A survey of density, Young's modulus and bulk modulus in crystals that contain hafnium

The following table gathers calculated values of the density, Young's modulus and bulk modulus for 15 crystals that contain hafnium. All of them come from PET-MAD-S 1.6 calculations carried out in UPET.

```json
[
  {"crystal": "Hf2TaNbV8", "structure": "R3m", "density (g/cm³)": 9.15, "Young's modulus (GPa)": 131, "bulk modulus (GPa)": 130.87},
  {"crystal": "ZrHfTi3N5", "structure": "Imm2", "density (g/cm³)": 7.59, "Young's modulus (GPa)": 356, "bulk modulus (GPa)": 235.42},
  {"crystal": "HfIrSi2", "structure": "Pmn2_1", "density (g/cm³)": 11.74, "Young's modulus (GPa)": 169, "bulk modulus (GPa)": 170.88},
  {"crystal": "HfTi2MoN4", "structure": "Pmm2", "density (g/cm³)": 8.80, "Young's modulus (GPa)": 456, "bulk modulus (GPa)": 254.67},
  {"crystal": "Hf2TiN2", "structure": "P2/m", "density (g/cm³)": 11.04, "Young's modulus (GPa)": 277, "bulk modulus (GPa)": 185.15},
  {"crystal": "HfSi3Pb2N8", "structure": "C2", "density (g/cm³)": 7.40, "Young's modulus (GPa)": 186, "bulk modulus (GPa)": 149.12},
  {"crystal": "Zr5HfN6", "structure": "C2/m", "density (g/cm³)": 8.23, "Young's modulus (GPa)": 325, "bulk modulus (GPa)": 209.17},
  {"crystal": "Hf3Ge3N8", "structure": "C2", "density (g/cm³)": 8.28, "Young's modulus (GPa)": 153, "bulk modulus (GPa)": 149.40},
  {"crystal": "HfSi4GeN8", "structure": "P1", "density (g/cm³)": 5.27, "Young's modulus (GPa)": 242, "bulk modulus (GPa)": 208.62},
  {"crystal": "HfNbSi4", "structure": "Amm2", "density (g/cm³)": 6.88, "Young's modulus (GPa)": 218, "bulk modulus (GPa)": 141.78},
  {"crystal": "HfTiTe4", "structure": "Pc", "density (g/cm³)": 7.36, "Young's modulus (GPa)": 67, "bulk modulus (GPa)": 63.29},
  {"crystal": "HfWMoC2", "structure": "R3m", "density (g/cm³)": 12.85, "Young's modulus (GPa)": 335, "bulk modulus (GPa)": 244.80},
  {"crystal": "Hf2Te3Se", "structure": "Pm", "density (g/cm³)": 7.33, "Young's modulus (GPa)": 35, "bulk modulus (GPa)": 19.38},
  {"crystal": "HfIr3", "structure": "Cu3Au type", "density (g/cm³)": 20.42, "Young's modulus (GPa)": 436, "bulk modulus (GPa)": 250.71},
  {"crystal": "Hf2TiTaSi8", "structure": "Pm", "density (g/cm³)": 7.36, "Young's modulus (GPa)": 232, "bulk modulus (GPa)": 137.40}
]
```

Of the crystals in the table, HfTi2MoN4 has the highest Young's modulus, at 456 GPa, and Hf2Te3Se the lowest, at 35 GPa. On the whole, the Young's modulus is higher in crystals whose bulk modulus is higher, although not in every case. A counterexample is provided by HfIrSi2 and Hf2TiTaSi8. With a bulk modulus of 170.88 GPa, HfIrSi2 lies above Hf2TiTaSi8 at 137.40 GPa, but its Young's modulus, at 169 GPa, is lower than the 232 GPa found for Hf2TiTaSi8. Calculations of this kind do not tell us whether all of these crystals can be made, and some of them exist only on paper.